Results for crystals that contain zinc: band gaps

For 11 crystals that contain zinc, the band gaps were calculated with HSE06@PBE, using GPAW. The values are collected below. Before these calculations, the structures had been relaxed with r2SCAN. Unlike the other columns, the mean atomic mass comes from the formula, not from the calculations.

\begin{tabular}{lrr}
\hline
crystal & mean atomic mass (u) & band gap (eV) \\
\hline
Zn2Ge2N3Cl3 (R3) & 42.44 & 2.48 \\
HfZn2SnO6 (R3) & 52.40 & 4.56 \\
SrZn2N2 (P-3m1) & 49.28 & 1.68 \\
ZnCdHgSe3 (Cm) & 102.55 & 0.95 \\
ZnH2SO5 (P-1) & 19.94 & 6.55 \\
K4ZnHgCl8 (Pm) & 50.43 & 4.46 \\
Zn5CdS6 (P3m1) & 52.64 & 2.64 \\
ZnBe2F6 (C222) & 21.93 & 8.40 \\
Zn2CdWO6 (Imm2) & 52.30 & 2.97 \\
CaZn2As2 (P-3m1) & 64.14 & 1.17 \\
Mg2Zn2Te3S (Pmm2) & 74.28 & 1.94 \\
\hline
\end{tabular}

The mean atomic mass and the band gap tend to run against each other. A higher mean atomic mass usually comes with a smaller band gap. One case against the tendency: HfZn2SnO6 has a mean atomic mass of 52.40 u and Zn2Ge2N3Cl3 one of 42.44 u, but the band gap of HfZn2SnO6 (4.56 eV) is larger than that of Zn2Ge2N3Cl3 (2.48 eV). The same holds for Zn5CdS6 against SrZn2N2. With 52.64 u, the mean atomic mass of Zn5CdS6 is higher than that of SrZn2N2 (49.28 u), and still the band gap of Zn5CdS6, 2.64 eV, is larger than that of SrZn2N2, 1.68 eV. The band gap is largest for ZnBe2F6 (8.40 eV) and smallest for ZnCdHgSe3 (0.95 eV).